### Crystals that contain oxygen: volume per atom, minimum optical phonon frequency, band gap and maximum zone-centre phonon frequency without LO shift

What follows are the calculated volume per atom, minimum optical phonon frequency, band gap and maximum zone-centre phonon frequency without LO shift of 8 crystals that contain oxygen. The method was PBE+D4, and the program was CP2K.

| crystal | structure | volume per atom (Å³) | min. optical phonon at Γ (cm⁻¹) | band gap (eV) | max. phonon at Γ, no LO shift (cm⁻¹) |
|---|---|---|---|---|---|
| CuO | P4_2/mmc | 11.083 | 167.44 | 0.00 | 535.62 |
| SiO2 | P3_221 | 12.271 | 130.88 | 6.33 | 1103.92 |
| ZnO | P4_2/mnm | 12.721 | 40.95 | 0.77 | 562.83 |
| SbO2 | C2/c | 13.247 | 81.25 | 1.88 | 695.00 |
| Zn3CdO4 | Amm2 | 13.823 | 54.58 | 0.37 | 567.23 |
| ZnCdO2 | R3m | 14.306 | 54.67 | 0.00 | 532.32 |
| LuGaO3 | Cm | 16.014 | 66.41 | 2.49 | 734.54 |
| CaCuSeO | Pmmm | 18.443 | -160.67 | 0.00 | 393.03 |

Look down the table, and a pattern appears. A higher maximum zone-centre phonon frequency without LO shift generally goes with a larger band gap. The tendency does not hold for Zn3CdO4 and ZnO. Of the two, Zn3CdO4 has the higher maximum zone-centre phonon frequency without LO shift, at 567.23 cm⁻¹ compared with 562.83 cm⁻¹. But its band gap of 0.37 eV is smaller than the 0.77 eV of ZnO. Some frequencies in the table carry a minus sign. This is the usual way to write an imaginary frequency, and it shows that the structure is not stable as given.